Calculated elastic constant C44 and transverse speed of sound for crystals of space group R3m that contain oxygen

Here are 16 crystals of space group R3m that contain oxygen, and for each one we've got the elastic constant C44 and transverse speed of sound, computed with SevenNet-l3i5 using SevenNet 0.13.0. Keep in mind that some of these crystals exist only on paper, and calculations of this kind can't say whether every one of them can be made.

| crystal | C44 (GPa) | transverse speed of sound (km/s) |
|---|---|---|
| CoPdSO | 15.1 | 2.22 |
| HgSiSnO | 15.2 | 1.50 |
| AlInCdO4 | 26.8 | 2.58 |
| BaTiO3 | 28.9 | 2.54 |
| ScInCdO4 | 30.2 | 2.58 |
| MnGaInO4 | 35.4 | 2.64 |
| Sc2Zn3O6 | 43.9 | 3.32 |
| Zn3Ga2O6 | 44.5 | 2.82 |
| HfPbO2F2 | 44.9 | 2.09 |
| TiNbPb2O6 | 49.2 | 2.58 |
| Mg3GaInO6 | 50.3 | 3.42 |
| Sc2ZnO4 | 53.9 | 3.68 |
| Mg2ZnCdO4 | 57.9 | 3.43 |
| Al2CO | 60.5 | 4.61 |
| HfTiCO | 69.0 | 2.96 |
| MgScGaO4 | 70.5 | 3.89 |

MgScGaO4 has the highest elastic constant C44 here, 70.5 GPa. At the other end is CoPdSO, with 15.1 GPa. Roughly speaking, crystals with a higher elastic constant C44 tend to have a higher transverse speed of sound too. HfPbO2F2 and AlInCdO4 don't follow the trend. The elastic constant C44 of HfPbO2F2 is 44.9 GPa, that of AlInCdO4 26.8 GPa, yet HfPbO2F2 has the lower transverse speed of sound: 2.09 km/s against 2.58 km/s. The 3 crystals that contain magnesium have a mean elastic constant C44 of 59.6 GPa, the rest 39.8 GPa.